# Minimum direct gaps of crystals that contain silicon

The minimum direct gaps given here for 14 crystals that contain silicon were calculated, with RPBE as the method and PySCF 2.15.1 as the code. The relaxation of the structures was carried out with PBEsol, before the calculations reported here. Unlike the other columns, the mean atomic mass is simply worked out from the formula.

```
crystal          minimum direct gap (eV)  mean atomic mass (u)
Si3Ge5 (Pm)                        0.310                  55.9
SiGe5 (P3m1)                       0.321                  65.2
SiGe (Pmma)                        0.601                  50.4
Si5Ge3 (Pmm2)                      0.667                  44.8
SiO2 (fluorite)                    2.118                  20.0
SiGe5N8 (Pm)                       2.518                  35.9
SiC (wurtzite)                     4.058                  20.0
Si3N4 (I-43d)                      4.328                  20.0
Si3N4 (P6_3/m)                     4.547                  20.0
SiO2 (rutile)                      5.251                  20.0
SiO2 (P4_12_12)                    5.771                  20.0
SiO2 (I4_1/amd)                    6.678                  20.0
SiO2 (P6_222)                      7.056                  20.0
SiO2 (P6_322)                      7.079                  20.0
```

Of all entries, SiO2 (P6_322) has the largest minimum direct gap (7.079 eV), while Si3Ge5 has the smallest (0.310 eV). As a rule, the minimum direct gap tends to be smaller where the mean atomic mass is higher. Compare SiGe5 and Si3Ge5: SiGe5 has a higher mean atomic mass, 65.2 u against 55.9 u, and still its minimum direct gap of 0.321 eV is larger than the 0.310 eV of Si3Ge5. The mean minimum direct gap is 0.883 eV among the 5 crystals that contain germanium and 5.210 eV among all others.